Using VASP with G0W0@r2SCAN, we computed the band gaps for a set of 17 crystals that contain boron, listed in the table that follows. Before these calculations, all structures had been relaxed with HSE06. The column with the mean atomic mass needs no calculation, since it follows from the chemical formula.

```
crystal         structure  mean atomic mass (u)  band gap (eV)
Ga2BAs2P             Imm2                    55            1.0
Al2BAs3              Imm2                    48            1.5
Ga2B3N5                Cm                    24            4.3
ScInB2O6              R-3                    28            6.5
B2SbAs                 Cm                    55            1.3
GaBAsP                R3m                    47            1.5
CuBSeS         I2_12_12_1                    46            2.2
Na2BH4ClO4         P4/nmm                    13            8.1
B2AsP               P-4m2                    32            1.9
GaBN2                P3m1                    27            4.9
CuBSeS                P-4                    46            2.2
Al3BAs2P2            Fmm2                    38            1.8
B4SbP3              I-42m                    32            1.7
AlBAs2               P3m1                    47            0.9
ScVB2O6               R-3                    21            3.0
AlBN2                 R3m                    16            4.6
Na4InBH8Cl2O8       P-4m2                    18            6.9
```

As a rule, though not without exceptions, a crystal with a higher mean atomic mass in this table has a smaller band gap. Compare ScInB2O6 with ScVB2O6: the mean atomic mass is higher for ScInB2O6 (28 u against 21 u), while the band gap is larger (6.5 eV against 3.0 eV).